All of the numbers in the following table come from calculations with PBEsol, run in Quantum ESPRESSO. They give the maximum shift of a host atom and maximum gap near the Fermi level of 9 point defects in crystals that contain aluminium.

```
crystal     crystal structure                                                       defect  max. shift of a host atom (Å)  max. gap near the Fermi level (eV)
InAlSb2                  P3m1  Al-on-Sb antisite (next to 1 Al and 3 In), cell of 36 atoms                           0.22                                 0.2
AlGaAsP                  Pmm2                            Al interstitial, cell of 33 atoms                           0.33                                 0.2
Sc3Al2N5                 C2/m            Al-on-Sc antisite (site 1 of 2), cell of 30 atoms                           0.09                                 0.6
YScAl4N6                   Cm                    N vacancy (site 2 of 4), cell of 35 atoms                           0.10                                 1.8
GaAlN2                  P-4m2                                 Ga vacancy, cell of 31 atoms                           0.17                                 2.1
Al3As2P                 I-4m2                            Li interstitial, cell of 31 atoms                           0.05                                 1.3
Sc2AlGaO6                  R3                    O vacancy (site 2 of 2), cell of 39 atoms                           0.55                                 2.7
Al2Ga2As3P                 Cm                  Al vacancy (next to 4 As), cell of 31 atoms                           0.32                                 0.8
AlGa2InO6                  Cm                   O vacancy (next to 2 Ga), cell of 29 atoms                           0.21                                 2.4
```

It is worth checking whether the maximum gap near the Fermi level and the maximum shift of a host atom are related, but in this table there is no clear connection between them.